### Data on crystals of space group R-3m that contain nitrogen: volume per atom, density and lattice parameter c

All volume per atom, density and lattice parameter c values for the 7 crystals of space group R-3m that contain nitrogen below were calculated in VASP at the RPBE level. The densities here are likely slightly too low, as RPBE usually gives volumes slightly larger than measured.

```
crystal  volume per atom (Å³)  density (g/cm³)  c (Å)
Hf2PN                    15.0             11.1  17.65
In2CN                    13.9              7.6  16.99
ScInN2                   12.6              6.2  15.90
ScGaN2                   10.9              5.4  15.07
Y2CN                     15.9              5.3  17.79
Ti2PN                    12.6              4.6  17.07
Sc2CN                    12.5              3.9  16.53
```

The lattice parameter c and the volume per atom tend to rise together: where the lattice parameter c is larger, the volume per atom is mostly larger too. Ti2PN and In2CN go against this: Ti2PN has the larger lattice parameter c of the two (17.07 Å against 16.99 Å), yet its volume per atom is smaller (12.6 Å³ against 13.9 Å³). For the 3 crystals that contain scandium, the mean lattice parameter c comes to 15.83 Å, and for the others to 17.38 Å. Among the entries, Y2CN has the largest lattice parameter c at 17.79 Å, while ScGaN2 has the smallest, at 15.07 Å.